Electronic permittivity and band gap of crystals of two elements

For 6 crystals of two elements, the table gives the electronic permittivity and band gap as calculated with PBEsol in Quantum ESPRESSO 7.5. Before these calculations, the structures had been relaxed with another method, LDA. Unlike the other columns, the mean atomic mass is not calculated but taken from the formula.

| crystal | structure | mean atomic mass (u) | electronic relative permittivity | band gap (eV) |
|---|---|---|---|---|
| MgO | zinc blende | 20.15 | 3.072 | 3.695 |
| SiO2 | rutile | 20.03 | 3.457 | 5.659 |
| GeO2 | rutile | 34.88 | 4.381 | 1.896 |
| HfO2 | rutile | 70.16 | 4.612 | 4.082 |
| MgTe | zinc blende | 75.95 | 5.604 | 2.455 |
| ZnS | zinc blende | 48.72 | 6.079 | 2.207 |

A higher mean atomic mass mostly goes with a higher electronic permittivity in this table. Compare MgO with SiO2. The mean atomic mass of MgO is higher (20.15 u against 20.03 u), while its electronic permittivity is lower (3.072 against 3.457). The electronic permittivity ranges from 3.072 for MgO to 6.079 for ZnS.